Results for crystals of space group Amm2: formation energy and volume per atom

We calculated the formation energy and volume per atom of 12 crystals of space group Amm2 with PET-OMAD-S, using UPET, and collect the results here. The mean atomic mass is not a result of the calculations. It follows directly from the formula.

```
crystal      formation energy (eV/atom)  mean atomic mass (u)  volume per atom (Å³)
Ba5NaCaLiN2                     -0.3309                    78                  38.0
Cd4Te3Se                        -0.4140                   114                  32.7
Ca2AlSb                         -0.6199                    57                  27.7
Ca2GaSn                         -0.6167                    67                  27.4
Ca2GaGe                         -0.6298                    56                  24.7
Ca2GaSi                         -0.5504                    44                  24.2
Ag4SiGeSb4                       0.2673                   102                  23.1
Si15Sn                           0.0343                    34                  20.8
Zr2TiNbSi8                      -0.6803                    46                  15.3
Zr2Ru3MoSi3                     -0.8008                    74                  14.9
W2SiGe3                         -0.1180                   102                  14.5
SnPN3                           -0.1194                    38                  13.8
```

In this table, Ag4SiGeSb4 has the highest formation energy, at 0.2673 eV/atom, and Zr2Ru3MoSi3 the lowest, at -0.8008 eV/atom. In this table there is no clear relation between the formation energy and the mean atomic mass.

Crystals that contain germanium, 3 in this table, average -0.1602 eV/atom in formation energy, while the others average -0.4553 eV/atom. In the series Ca2GaSi -0.5504 eV/atom, Ca2GaGe -0.6298 eV/atom, Ca2GaSn -0.6167 eV/atom, with one element changing down its group, the formation energy does not follow a single direction. The formation energy of W2SiGe3 (-0.1180 eV/atom) is close to that of SnPN3 (-0.1194 eV/atom), yet their mean atomic mass differs clearly, at 102 u and 38 u.